UPET was used with PET-OMat-S for all entries. The table holds transverse speed of sound and volume per atom. It covers 10 crystals that contain boron.

\begin{tabular}{lrr}
\hline
crystal & transverse speed of sound (km/s) & volume per atom (Å³) \\
\hline
MgGaB2C2 (Pmm2) & 4.0 & 10.9 \\
GaB2SbAs2 (I-4m2) & 3.4 & 18.6 \\
ScAl2B5N8 (Cm) & 5.8 & 8.0 \\
Fe3NiB2 (Cmcm) & 3.9 & 9.0 \\
B6PN5 (R3) & 9.4 & 6.9 \\
LaMo2B2 (I4/mmm) & 2.9 & 16.0 \\
BP (zinc blende) & 7.1 & 11.7 \\
Al2BAsN4 (Pm) & 3.8 & 9.8 \\
MnCoNi2B4 (Pm) & 4.2 & 8.0 \\
Rh2B (Pnnm) & 2.5 & 12.1 \\
\hline
\end{tabular}

A larger volume per atom mostly goes with a lower transverse speed of sound. The link is not strict. BP and Fe3NiB2 break this trend. BP has the larger volume per atom of the two, 11.7 Å³ against 9.0 Å³. Yet its transverse speed of sound is higher: 7.1 km/s against 3.9 km/s. GaB2SbAs2 has the largest volume per atom in the table, at 18.6 Å³. B6PN5 has the smallest, at 6.9 Å³. The mean volume per atom is 8.2 Å³ for the 3 crystals that contain nitrogen. It is 12.3 Å³ for the remaining ones.

Not all of these crystals may be possible to make. Calculations of this kind cannot tell. Some are known only on paper.